Table of maximum zone-centre phonon frequency without LO shift, Fermi velocity and mean nearest-neighbour distance for crystals that contain zinc

The table below lists the maximum zone-centre phonon frequency without LO shift, Fermi velocity and mean nearest-neighbour distance of 6 crystals that contain zinc. All values were calculated with PBE in VASP.

| crystal | max. phonon at Γ, no LO shift (cm⁻¹) | mean Fermi velocity (×10⁵ m/s) | mean nearest-neighbour distance (Å) |
|---|---|---|---|
| GdZn (CsCl type) | 125.4 | 3.3 | 3.12 |
| ZnAg3 (Cmmm) | 181.1 | 10.5 | 2.88 |
| ZnFeNiSn (P4mm) | 208.3 | 2.9 | 2.60 |
| ZrZn3 (Cu3Au type) | 210.8 | 4.2 | 2.88 |
| ZnInNiAs (P3m1) | 226.9 | 6.6 | 2.49 |
| TiZn2Ni (Heusler) | 275.8 | 2.8 | 2.60 |

The maximum zone-centre phonon frequency without LO shift and the mean nearest-neighbour distance tend to move in opposite directions here: a higher maximum zone-centre phonon frequency without LO shift usually comes with a smaller mean nearest-neighbour distance. ZrZn3 and ZnFeNiSn go against this trend. ZrZn3 has the higher maximum zone-centre phonon frequency without LO shift of the two (210.8 cm⁻¹ against 208.3 cm⁻¹), yet its mean nearest-neighbour distance (2.88 Å) is larger than that of ZnFeNiSn (2.60 Å). Of all the crystals listed, GdZn has the largest mean nearest-neighbour distance, at 3.12 Å. The smallest value belongs to ZnInNiAs, at 2.49 Å.